Band gap and maximum atomic spin moment of crystals that contain cadmium

Using PBE0 in VASP, we calculated the band gap and maximum atomic spin moment of 6 crystals that contain cadmium, and the results are listed below. The structures used here had been relaxed beforehand with a different method, r2SCAN. The mean atomic mass is not a calculated result. It follows directly from the formula.

| crystal | band gap (eV) | mean atomic mass (u) | max. spin moment of an atom (μB) |
|---|---|---|---|
| MnCdTe2 (R3m) | 2.131 | 106 | 4.5 |
| MnCdTe2 (Cm) | 2.799 | 106 | 4.5 |
| MnCdSe2 (R3m) | 2.097 | 81 | 4.5 |
| MnCdSe2 (Cm) | 2.813 | 81 | 4.5 |
| MnCdS2 (Cm) | 3.353 | 58 | 4.4 |
| VCdO3 (Cmcm) | 3.817 | 42 | 1.0 |

The largest band gap in the table belongs to VCdO3 (3.817 eV). The smallest band gap belongs to MnCdSe2 (R3m) (2.097 eV). There is a general tendency for the band gap to be smaller in crystals whose maximum atomic spin moment is larger.